### Crystals of space group I-42d: band gap and formation energy

For 11 crystals of space group I-42d we have calculated the band gap and formation energy with PBEsol, using SIESTA 5.4.2, and the results are collected in the following table. The mean atomic mass needs no calculation of this kind, since the formula determines it.

| crystal | band gap (eV) | formation energy (eV/atom) | mean atomic mass (u) |
|---|---|---|---|
| CdGeAs2 | 0.0 | -0.05 | 83.72 |
| GaAgO2 | 0.0 | -1.19 | 52.40 |
| MgGeBi2 | 0.0 | 0.11 | 128.72 |
| AlAuTe2 | 0.3 | -0.15 | 119.79 |
| CaSiAs2 | 0.8 | -0.60 | 54.50 |
| MgSiAs2 | 1.2 | -0.29 | 50.56 |
| ScInN2 | 2.0 | -1.04 | 46.95 |
| Zn2GeO4 | 2.0 | -1.66 | 38.20 |
| MgTiN2 | 2.2 | -1.52 | 25.05 |
| LiAlS2 | 3.3 | -1.31 | 24.51 |
| MgSiN2 | 3.3 | -1.40 | 20.10 |

As a broad tendency, the crystals with the larger band gap are those with the lower mean atomic mass, but the tendency admits exceptions. Compare AlAuTe2 with GaAgO2. The band gap is 0.3 eV for AlAuTe2 and 0.0 eV for GaAgO2, so that of AlAuTe2 is larger. Even so, the mean atomic mass of AlAuTe2, 119.79 u, is higher than that of GaAgO2, 52.40 u. Among the 3 crystals that contain nitrogen, the mean band gap is 2.5 eV. The remaining crystals have a mean of 0.9 eV.